The table lists the electron affinity, band gap and ionisation energy of 13 films that contain rubidium. All values were calculated with r2SCAN in VASP. Relaxation of the structures was done earlier, with PBE.

```
crystal,crystal structure,film,electron affinity (eV),band gap (eV),ionisation energy (eV)
RbNaTiF6(110),F-43m,12.0 Å,4.0,4.827,8.811
Rb2SnF6(10-10),P-3m1,10.7 Å,1.7,6.221,7.907
RbBH4(001),F-43m,13.9 Å,0.5,6.376,6.857
Rb2SnBr6(111),Fm-3m,19.1 Å,4.9,1.817,6.710
Rb2TeCl6(111),Fm-3m,18.3 Å,3.5,2.927,6.393
CsRbClF(110),P4mm,6.3 Å,0.7,5.411,6.104
RbF(001),rock salt,17.2 Å,0.4,5.651,6.018
Rb2BrCl(110),P4/mmm,5.8 Å,1.0,4.696,5.708
RbAlO2(010),Pna2_1,11.9 Å,1.4,3.393,4.755
RbLaO2(11-20),R-3m,7.5 Å,0.7,2.579,3.319
Rb2PdC2(11-20),P-3m1,10.9 Å,1.0,1.310,2.278
CsRbO(11-20),–,"8 Å, Rb at the surface",1.1,0.579,1.676
Rb2O(10-11),R-3m,18.2 Å,1.1,0.483,1.610
```

The largest value of the band gap is 6.376 eV, for RbBH4(001). The smallest is 0.483 eV, for Rb2O(10-11). Crystals with a higher ionisation energy mostly have a larger band gap. One exception is Rb2SnBr6(111). It has a higher ionisation energy than Rb2BrCl(110) (6.710 eV against 5.708 eV), but a smaller band gap (1.817 eV against 4.696 eV). Among the crystals, 4 contain fluorine. On average, their band gap is 5.527 eV. The remaining crystals average 2.684 eV.